### Density, band gap and mean nearest-neighbour distance of crystals of space group P3m1

This page collects the calculated density, band gap and mean nearest-neighbour distance of 12 crystals of space group P3m1, obtained with LDA in ABINIT. Mean atomic masses come from the formulas, not from the calculations.

| crystal | density (g/cm³) | mean atomic mass (u) | band gap (eV) | mean nearest-neighbour distance (Å) |
|---|---|---|---|---|
| AlGaB2N4 | 4.43 | 22 | 3.6 | 1.634 |
| GaAl3N4 | 4.13 | 26 | 3.6 | 1.884 |
| Al2InN3 | 4.98 | 35 | 1.4 | 1.904 |
| Si5Sn | 3.31 | 43 | 0.0 | 2.366 |
| BaAlSiH | 4.05 | 48 | 0.6 | 2.125 |
| Mg2HgS3 | 4.20 | 58 | 1.0 | 2.439 |
| BaGaSiH | 5.05 | 59 | 0.4 | 2.106 |
| AlGa2As3 | 4.91 | 65 | 0.8 | 2.427 |
| Ge3TeSeS | 5.80 | 76 | 0.3 | 2.674 |
| Cd2HgS3 | 6.00 | 87 | 0.3 | 2.498 |
| Ga2InSbAs2 | 5.67 | 88 | 0.0 | 2.504 |
| AlGa2Sb3 | 5.27 | 89 | 0.3 | 2.622 |

Where the density is higher, the mean atomic mass is usually higher too. AlGaB2N4 and Si5Sn are an exception. With 4.43 g/cm³ against 3.31 g/cm³, AlGaB2N4 has the higher density, yet its mean atomic mass of 22 u is lower than the 43 u of Si5Sn. Si5Sn is less dense than AlGaB2N4 despite its heavier atoms, because they take up more room (21.67 Å³ per atom against 8.16 Å³). Similar density does not mean similar mean atomic mass: GaAl3N4 and Mg2HgS3 have 4.13 g/cm³ and 4.20 g/cm³, but 26 u and 58 u.